Below are the calculated electron affinity, ionisation energy and band gap of 7 films that contain indium. The calculations used r2SCAN+D3(BJ) as implemented in the unnamed code. The geometries of the crystals come from an earlier relaxation with PBEsol.

| crystal | crystal structure | film | electron affinity (eV) | ionisation energy (eV) | band gap (eV) |
|---|---|---|---|---|---|
| Ga3In2As5(11-20) | R3m | 4.1 Å | 3.58 | 5.410 | 1.83 |
| AlIn4As3P2(100) | I-4m2 | 6.3 Å | 4.64 | 5.248 | 0.60 |
| GaInN2(010) | Cm | 8.4 Å | 4.56 | 5.647 | 1.09 |
| AlIn2Sb2As(100) | Imm2 | 4.4 Å | 3.67 | 5.192 | 1.53 |
| Ga2In3As2P3(11-20) | R3m | 6.1 Å | 4.66 | 5.328 | 0.67 |
| AlGaIn2As3P(010) | Cm | 10.3 Å | 4.17 | 5.340 | 1.17 |
| AlGa2In3As3P3(010) | Cm | 18.3 Å | 3.99 | 5.086 | 1.10 |

In this table, band gap and ionisation energy show no clear relation to each other. In ionisation energy, the table spans from AlGa2In3As3P3(010), at 5.086 eV, up to GaInN2(010), at 5.647 eV.